### Computed electron affinity, ionisation energy and minimum direct gap for films with (11-20) faces

Here we look at 10 films with (11-20) faces. For each one, PBE calculations in SIESTA gave the electron affinity, ionisation energy and minimum direct gap shown in the table. All structures had first been relaxed with a separate method, LDA.

```
crystal            crystal structure   film  electron affinity (eV)  ionisation energy (eV)  minimum direct gap (eV)
InAs(11-20)                 wurtzite  6.4 Å                     4.1                   5.148                      1.4
GaAgO2(11-20)                   P3m1  7.7 Å                     5.0                   5.838                      0.9
Li3Sb(11-20)                P6_3/mmc  4.6 Å                     2.3                   3.213                      0.9
InGaZnO4(11-20)                  R3m  8.2 Å                     4.3                   5.947                      1.8
AlInSbAs(11-20)                 P3m1  6.4 Å                     4.4                   4.811                      0.9
Ga2GeTe(11-20)                   R3m  8.3 Å                     3.9                   4.559                      0.9
Ga2AsP(11-20)                    R3m  7.8 Å                     3.9                   5.006                      1.6
AlGa4As3P2(11-20)                R3m  3.9 Å                     3.5                   5.315                      2.0
BaCuP(11-20)                P6_3/mmc  6.1 Å                     2.3                   2.774                      0.5
Ge2SnTe2Se(11-20)               P3m1  8.3 Å                     3.9                   4.513                      0.7
```

Crystals with a higher ionisation energy mostly have a larger minimum direct gap as well. An exception is GaAgO2(11-20): its ionisation energy is higher than that of Ga2AsP(11-20) (5.838 eV against 5.006 eV), yet its minimum direct gap is smaller (0.9 eV against 1.6 eV). Take the 5 crystals that contain gallium. Their mean ionisation energy is 5.333 eV, against 4.092 eV for the others.